**Calculated band gap and effective electron mass, crystals of three elements**

I computed band gap and effective electron mass for 7 crystals of three elements with PBE, using ABINIT 10.8.3. The results are in the table. The structures were relaxed beforehand with r2SCAN. I took the mean atomic mass from the formula, not from the calculations.

```
crystal                    band gap (eV)  electron mass (mₑ)  mean atomic mass (u)
CaCN2 (R-3m)                         3.6                 0.6                  20.0
CaTiO3 (cubic perovskite)            2.0                 0.6                  27.2
NaCoO2 (R-3m)                        0.8                 1.1                  28.5
CaSnO3 (cubic perovskite)            1.8                 0.2                  41.4
Mg2TeS (P4/mmm)                      1.0                 0.3                  52.1
CaHfO3 (cubic perovskite)            3.8                 0.5                  53.3
CdZnS2 (R3m)                         1.3                 0.1                  60.5
```

Crystals with a larger effective electron mass mostly have a lower mean atomic mass. One exception: CaHfO3 has a larger effective electron mass than CaSnO3, 0.5 mₑ against 0.2 mₑ, but its mean atomic mass is higher, 53.3 u against 41.4 u. Of all entries, NaCoO2 has the largest effective electron mass (1.1 mₑ) and CdZnS2 the smallest (0.1 mₑ).